Screening arsenic-doped crystals that contain oxygen by change in volume per atom, distance to the site's neighbours and substitution energy

This screening covered 13 arsenic-doped crystals that contain oxygen. Their change in volume per atom, distance to the site's neighbours and substitution energy were computed with r2SCAN in VASP 6.6.1 and are collected in the table.

| crystal | crystal structure | defect | change in volume (%) | mean distance to neighbours (Å) | substitution energy (eV) |
|---|---|---|---|---|---|
| Bi2TeO2 | I4/mmm | As-doped, cell of 25 atoms | -0.8 | 3.720 | 1.649 |
| ZrSO | P4/nmm | As-doped, cell of 24 atoms | 1.1 | 2.955 | 2.899 |
| SrCaO2 | R-3m | As-doped, cell of 28 atoms | 6.2 | 2.800 | 7.115 |
| PaSO | half-Heusler | As-doped, cell of 24 atoms | 2.1 | 2.737 | 2.061 |
| Sn2SeO3 | R-3m | As-doped, cell of 24 atoms | 1.1 | 2.631 | 2.247 |
| CdO | rock salt | As-doped, cell of 32 atoms | 4.4 | 2.570 | 4.821 |
| SiGe3O8 | Cmmm | As-doped, cell of 24 atoms | 28.8 | 2.422 | 8.562 |
| LaCuSO | P4/nmm | As-doped, cell of 32 atoms | 1.2 | 2.411 | 1.665 |
| Li2O | antifluorite | As-doped, cell of 48 atoms | 6.9 | 2.312 | 8.250 |
| SnO2 | Pa-3 | As-doped, cell of 24 atoms | 9.4 | 2.260 | 7.137 |
| Pb3O4 | Pbam | As-doped, cell of 28 atoms | -3.2 | 1.883 | -0.324 |
| LiTaO3 | R3c | As-doped, cell of 40 atoms | -2.5 | 1.874 | 6.566 |
| ZnN2O6 | Pa-3 | As-doped, cell of 36 atoms | 3.7 | 1.641 | -1.974 |

Where the substitution energy is higher, the change in volume per atom is usually larger too. As-doped LiTaO3 goes against the trend when set beside As-doped ZnN2O6. Its substitution energy is higher, 6.566 eV against -1.974 eV, while its change in volume per atom is smaller, -2.5 % against 3.7 %.

Each defect is neutral, and its energy is for atoms exchanged with the pure elements.